We calculated the band gap and effective hole mass of 9 crystals of space group P3m1 with PBE, using GPAW. The values are collected below. Structure relaxation was done earlier, with r2SCAN. With PBE, calculated band gaps usually come out smaller than in measurements.

```
crystal,band gap (eV),hole mass (mₑ)
ZnPb2Te2Se,0.460,0.549
AlGa2AsP2,1.359,0.197
B2PN,0.610,0.330
MgBeCd2S4,1.730,0.524
ZrHfTiPb3O9,2.784,0.709
AlIn2AsP2,0.654,0.147
Si3Ge,0.504,0.206
TiSi2C3,0.669,0.507
MgCd2HgS4,0.802,0.306
```

The largest band gap in the table belongs to ZrHfTiPb3O9 (2.784 eV), the smallest to ZnPb2Te2Se (0.460 eV). In this set, the effective hole mass does not follow the band gap in any clear way.